For 11 crystals that contain zinc, the table reports band gap and mean nearest-neighbour distance. All entries come from PBEsol calculations run in Quantum ESPRESSO.

```
crystal         structure  band gap (eV)  mean nearest-neighbour distance (Å)
ZrZn3          Cu3Au type          0.000                                 2.83
ZnPbS2               R-3m          0.000                                 2.65
ZnHg4Te4Se            R3m          0.000                                 2.72
ZnCdCu4Pb2Te8        Amm2          0.000                                 2.62
MnZn            CsCl type          0.000                                 2.54
ZnHgSe2            P6_3mc          0.000                                 2.50
Zn3SO2             Cmc2_1          1.287                                 2.04
Zn4SeS3                Pm          1.748                                 2.33
Mg5Zn3O8           I4/mmm          2.000                                 2.11
ZnGeO2             Pmc2_1          2.057                                 1.89
Mg3ZnF8              C2/m          5.657                                 1.99
```

Sorting by band gap shows a tendency: the larger the band gap, the smaller the mean nearest-neighbour distance, with some departures. For Zn4SeS3 (band gap 1.748 eV, mean nearest-neighbour distance 2.33 Å) and Zn3SO2 (band gap 1.287 eV, mean nearest-neighbour distance 2.04 Å), the tendency fails: the larger band gap belongs to Zn4SeS3, yet its mean nearest-neighbour distance is larger. ZrZn3 has the largest mean nearest-neighbour distance in the table, at 2.83 Å, and ZnGeO2 the smallest, at 1.89 Å.

Calculated with PBEsol, band gaps tend to be smaller than measured ones.